# Results for crystals of four elements: longitudinal speed of sound, density and formation energy

This entry gives the calculated longitudinal speed of sound, density and formation energy for 11 crystals of four elements, obtained with MACE-MPA-0+D3(BJ) in MACE 0.3.16.

```
crystal              longitudinal speed of sound (km/s)  density (g/cm³)  formation energy (eV/atom)
Sc3SbTe4Se2 (Pm)                                  3.105            5.615                      -1.073
NaSrIn3P4 (P-43m)                                 4.146            3.899                      -0.266
ZrHfTi2Se8 (Pm)                                   4.165            6.496                      -1.154
Ga3In3AsP5 (Cm)                                   5.087            4.607                      -0.263
MgZn2CdO4 (Amm2)                                  5.156            5.019                      -1.730
In2GeSnO7 (Cm)                                    5.176            5.747                      -1.791
Ba3Hf2SnO9 (P4/mmm)                               6.002            7.851                      -3.238
Zr3Hf3Ge2O16 (C2)                                 6.206            7.604                      -3.249
SiGeSn2O8 (Pmmm)                                  7.800            6.146                      -2.067
Y2Sc2AlN5 (C2/m)                                  8.305            5.063                      -1.733
Mg2SiGeO6 (C2/m)                                  8.318            4.676                      -2.542
```

No crystal here exceeds Mg2SiGeO6 in longitudinal speed of sound (8.318 km/s), and none falls below Sc3SbTe4Se2 (3.105 km/s). The table shows a tendency for the formation energy to be lower when the longitudinal speed of sound is higher. Against the trend, the formation energy of Y2Sc2AlN5 is higher than that of Ba3Hf2SnO9, -1.733 eV/atom against -3.238 eV/atom, although its longitudinal speed of sound is higher, 8.305 km/s against 6.002 km/s.